### Computed formation energy and volume per atom for crystals of four elements

The data set covers 12 crystals of four elements. For each of them it gives the formation energy and volume per atom, calculated with PBEsol using VASP 6.6.1.

\begin{tabular}{lrrr}
\hline
crystal & structure & formation energy (eV/atom) & volume per atom (Å³) \\
\hline
ZnCd3HgTe5 & Cm & -0.3293 & 32.9 \\
BaInAuAs2 & P3m1 & -0.5537 & 27.1 \\
Hg8Te3SeS4 & Cmm2 & 0.1328 & 25.4 \\
Al2InAsP4 & P3m1 & -0.2005 & 22.0 \\
Cr2Pt2SnSb & R3m & -0.0819 & 19.1 \\
Cu3AgPd2Sn2 & R3m & -0.1556 & 15.3 \\
Nb2SnPb3O9 & Pm & -1.9515 & 15.1 \\
Pd4PtRuSi3 & Pm & -0.6361 & 14.0 \\
Zr6HfMoO16 & I222 & -3.2839 & 14.0 \\
Ba2LiReO6 & Fm-3m & -2.4123 & 13.3 \\
Y2TaNbO8 & Immm & -3.1816 & 13.1 \\
MgSc2PbO6 & Imm2 & -2.5378 & 12.1 \\
\hline
\end{tabular}

Crystals with a larger volume per atom mostly have a higher formation energy as well, though the rule does not hold for every pair. One exception is ZnCd3HgTe5: its volume per atom is larger than that of Cr2Pt2SnSb (32.9 Å³ against 19.1 Å³), yet its formation energy is lower, at -0.3293 eV/atom against -0.0819 eV/atom. With a volume per atom of 27.1 Å³ against 15.3 Å³ for Cu3AgPd2Sn2, BaInAuAs2 has the larger volume per atom of the two. Here too the tendency fails, since the formation energy of BaInAuAs2 (-0.5537 eV/atom) is lower than that of Cu3AgPd2Sn2 (-0.1556 eV/atom). Of the entries, 5 contain oxygen. Their mean volume per atom is 13.5 Å³, while the remaining crystals average 22.3 Å³. The largest volume per atom in the table belongs to ZnCd3HgTe5, at 32.9 Å³, and the smallest to MgSc2PbO6, at 12.1 Å³.